For 9 crystals of space group Cmcm that contain oxygen, the band gap on the k-point mesh and formation energy were calculated at the PBE+U level using VASP 6.6.1. The results are collected in the following table. A gap below 0.1 eV counts as zero. The mean atomic mass is not a result of the calculations. It follows directly from the chemical formula.

```
crystal     mean atomic mass (u)  gap on the k-point mesh (eV)  formation energy (eV/atom)
Gd2HfO5                    71.62                          3.97                      −3.926
SrGdBrO2                   71.35                          2.55                      −3.220
BaMn2Ge2O7                 42.04                          2.29                      −2.371
Li2VOF4                    19.60                          1.69                      −3.054
CsNaCrO3                   42.65                          0.90                      −1.943
K2Na4MnO5                  25.42                          0.73                      −1.556
NaCoPbO4                   50.45                          0.60                      −1.398
V2AlO5                     26.11                          0.40                      −2.757
MnCrO3F2                   27.56                          0.31                      −2.074
```

Reading down the band gap on the k-point mesh column, the largest value is that of Gd2HfO5, 3.97 eV, and the smallest value is that of MnCrO3F2, 0.31 eV. A higher formation energy mostly goes with a smaller band gap on the k-point mesh in this table. An exception: CsNaCrO3 has a higher formation energy than V2AlO5 (−1.943 eV/atom and −2.757 eV/atom), but the band gap on the k-point mesh of CsNaCrO3, 0.90 eV, is larger than that of V2AlO5, 0.40 eV. Split the table into the 3 crystals that contain sodium and the rest. The mean band gap on the k-point mesh is 0.74 eV for the first group and 1.87 eV for the second.